# Crystals of three elements compared by degree of spin polarisation near the Fermi level, density of states near the Fermi level and maximum atomic spin moment

Calculations with PBEsol+U in VASP gave the degree of spin polarisation near the Fermi level, density of states near the Fermi level and maximum atomic spin moment of the 14 crystals of three elements in this table. The geometries come from an earlier relaxation with another method, PBEsol. Unlike the other columns, the mean atomic mass comes from the formula, not from the calculations.

```
crystal          structure  degree of spin polarisation (%)  mean atomic mass (u)  DOS within 0.2 eV of the Fermi level (states/eV per atom)  max. spin moment of an atom (μB)
RuBiO3    cubic perovskite                             41.9                    72                                                        0.7                               0.7
TaVSe5                I4mm                             52.9                    90                                                        0.5                               1.5
TiRuO4                Cmmm                             35.3                    35                                                        0.6                               0.8
SmMn2Si2            I4/mmm                             21.7                    63                                                        1.1                               5.5
VFeO4                 Cmmm                             68.2                    28                                                        0.1                               4.1
TiVO4                I-4m2                            100.0                    27                                                        0.5                               1.1
BiFeO3    cubic perovskite                             71.7                    63                                                        0.0                               4.5
HoRu2Ge2            I4/mmm                              0.8                   102                                                        0.5                               4.0
GdInPt4              F-43m                              6.6                   175                                                        0.5                               6.9
SrCoO3    cubic perovskite                             60.6                    39                                                        0.6                               2.5
ErYCu2             Heusler                              4.7                    96                                                        0.6                               3.0
GdYGe2                Amm2                              3.0                    98                                                        0.5                               6.9
KFeF3     cubic perovskite                            100.0                    30                                                        0.8                               3.9
Sr2CrO4             I4/mmm                             99.9                    42                                                        0.3                               2.1
```

Crystals with a higher mean atomic mass mostly have a lower degree of spin polarisation near the Fermi level. An exception: BiFeO3 has a higher mean atomic mass than TiRuO4 (63 u against 35 u), and still its degree of spin polarisation near the Fermi level of 71.7 % is higher than that of TiRuO4, 35.3 %. The 7 crystals that contain oxygen have a mean degree of spin polarisation near the Fermi level of 68.2 %, the others one of 27.1 %.